**Computed maximum atomic spin moment, maximum gap near the Fermi level and substitution energy for potassium-doped crystals**

The following table contains the maximum atomic spin moment, maximum gap near the Fermi level and substitution energy of 8 potassium-doped crystals. These values were obtained by calculation with r2SCAN, run in VASP.

| crystal | crystal structure | defect | max. spin moment of an atom (μB) | max. gap near the Fermi level (eV) | substitution energy (eV) |
|---|---|---|---|---|---|
| SrTiO3 | I4/mcm | K-doped, cell of 40 atoms | 0.4 | 1.782 | 14.14 |
| BaF2 | fluorite | K-doped, cell of 24 atoms | 0.1 | 7.476 | 7.26 |
| SrWO4 | I4_1/a | K-doped, cell of 24 atoms | 0.1 | 4.908 | 5.92 |
| SrMoO4 | I4_1/a | K-doped, cell of 48 atoms | 0.1 | 4.102 | 5.86 |
| SrSc2O4 | Cmcm | K-doped, cell of 42 atoms | 0.3 | 3.139 | 4.75 |
| Ba2CaWO6 | I4/m | K-doped, cell of 30 atoms | 0.1 | 3.270 | 4.70 |
| Sr3AlO4F | I4/mcm | K-doped, cell of 36 atoms | 0.1 | 4.950 | 4.11 |
| SrO2 | Cmcm | K-doped, cell of 36 atoms | 0.2 | 2.869 | 4.06 |

Of the crystals in the table, K-doped BaF2 had the largest maximum gap near the Fermi level, at 7.476 eV, and K-doped SrTiO3 the smallest, at 1.782 eV. The maximum atomic spin moment and the maximum gap near the Fermi level generally moved in opposite directions: a larger maximum atomic spin moment mostly went with a smaller maximum gap near the Fermi level. This tendency did not hold for K-doped SrSc2O4 and K-doped SrO2. Although K-doped SrSc2O4 had the larger maximum atomic spin moment (0.3 μB against 0.2 μB), its maximum gap near the Fermi level of 3.139 eV was larger than the 2.869 eV of K-doped SrO2.